The following table contains calculated values: the effective electron mass and minimum direct gap of 8 crystals that contain lead, obtained with AM05 in VASP 6.6.1. The crystal structures had been relaxed with PBEsol before these calculations.

<table>
<tr><th>crystal</th><th>structure</th><th>electron mass (mₑ)</th><th>minimum direct gap (eV)</th></tr>
<tr><td>CdPb2Te3</td><td>C2</td><td>0.21</td><td>1.030</td></tr>
<tr><td>MgPb2Se2S</td><td>Cmc2_1</td><td>0.18</td><td>1.064</td></tr>
<tr><td>TlPbI2Br</td><td>P4/mmm</td><td>0.15</td><td>1.140</td></tr>
<tr><td>BaPb2S3</td><td>P-3m1</td><td>0.24</td><td>1.161</td></tr>
<tr><td>TlPbI2Br</td><td>P2_1/m</td><td>0.31</td><td>1.752</td></tr>
<tr><td>TiSnPb2O6</td><td>P4mm</td><td>0.51</td><td>2.278</td></tr>
<tr><td>Si4PbC5</td><td>I-4</td><td>0.34</td><td>2.322</td></tr>
<tr><td>TiSnPb2O6</td><td>R3m</td><td>0.87</td><td>2.704</td></tr>
</table>

TiSnPb2O6 (R3m) shows the largest effective electron mass in the table (0.87 mₑ), while the smallest belongs to TlPbI2Br (P4/mmm) (0.15 mₑ). In general, a larger effective electron mass goes together with a larger minimum direct gap. Not every pair follows this pattern. For CdPb2Te3 the effective electron mass is 0.21 mₑ and for TlPbI2Br (P4/mmm) it is 0.15 mₑ, so CdPb2Te3 has the larger effective electron mass, yet the minimum direct gap of CdPb2Te3, 1.030 eV, is smaller than the 1.140 eV of TlPbI2Br (P4/mmm).